## Fermi velocity and density of states near the Fermi level of crystals of three elements

The table below lists the Fermi velocity and density of states near the Fermi level of 12 crystals of three elements, calculated with PBEsol in Elk 10.4.9. All structures had been relaxed with PBE before these calculations were made.

```
crystal     structure  mean Fermi velocity (×10⁵ m/s)  DOS within 0.2 eV of the Fermi level (states/eV per atom)
ZrHfC2           R-3m                             5.8                                                       0.15
GeSn2Pb          Pmm2                             6.2                                                       0.17
HfTaC2           R-3m                             7.3                                                       0.29
NiCu2Sn         F-43m                             8.3                                                       0.39
Zn2NiCu          Pmmm                             6.5                                                       0.41
ZrTaN2          P-3m1                             4.8                                                       0.43
ZrVC2            R-3m                             3.9                                                       0.45
Pt2SiGe        P4/mmm                             6.5                                                       0.50
OsBC            P-6m2                             5.5                                                       0.64
NbGe2Sn         P-4m2                             3.6                                                       0.76
Ti2AlGa        P4/mmm                             3.5                                                       0.82
NiMoSi   half-Heusler                             2.0                                                       1.04
```

The Fermi velocity ranges from 2.0 ×10⁵ m/s for NiMoSi to 8.3 ×10⁵ m/s for NiCu2Sn. The density of states near the Fermi level and the Fermi velocity tend to run in opposite directions: where the density of states near the Fermi level is higher, the Fermi velocity is usually lower. The trend does not hold for every pair. NiCu2Sn has the higher density of states near the Fermi level (0.39 states/eV per atom against 0.15 states/eV per atom), yet its Fermi velocity is higher than that of ZrHfC2 (8.3 ×10⁵ m/s against 5.8 ×10⁵ m/s).